### Densities for a set of crystals that contain vanadium

Please find below the densities of 15 crystals that contain vanadium, which I calculated with TM in VASP. The mean atomic mass in the table is not a result of the calculations. It follows directly from the formula.

```
crystal,structure,mean atomic mass (u),density (g/cm³)
VZnO3,Cmcm,33,3.8
Ca2VO4,I4/mmm,28,3.9
Ti7VC4,R3m,36,4.7
VCuO2,P6_3/mmc,37,6.0
VCrB2,Amm2,31,6.0
VN,WC type,32,6.3
VMoB2,Amm2,42,7.3
NbVN2,Pmm2,43,7.3
VMoN2,P-6m2,44,7.8
V3WSi2,Fmm2,65,8.1
VPb2O4,I4/mmm,76,9.3
TaVSi,P4/nmm,87,9.4
TaV2N3,R32,54,9.6
V2W,I4/mmm,95,11.2
Ta2VN3,R32,76,12.4
```

The density is highest for Ta2VN3 and lowest for VZnO3, at 12.4 g/cm³ and 3.8 g/cm³. Crystals with a higher density tend, on the whole, to have a higher mean atomic mass as well. This does not hold for VCrB2 and VZnO3. The density of VCrB2 is higher, at 6.0 g/cm³ against 3.8 g/cm³, but its mean atomic mass is lower, at 31 u against 33 u. The explanation for VZnO3 being less dense than VCrB2, despite its heavier atoms, is the volume per atom: 14.178 Å³ for VZnO3 and 8.548 Å³ for VCrB2. Likewise, VN has a higher density than Ti7VC4, at 6.3 g/cm³ against 4.7 g/cm³, but a lower mean atomic mass, at 32 u against 36 u. Ti7VC4 is less dense than VN even though its atoms are heavier. The reason is that they take up more room, with a volume per atom of 12.912 Å³ against 8.553 Å³. The mean density is 10.5 g/cm³ for the 3 crystals that contain tantalum, against 6.8 g/cm³ for the rest.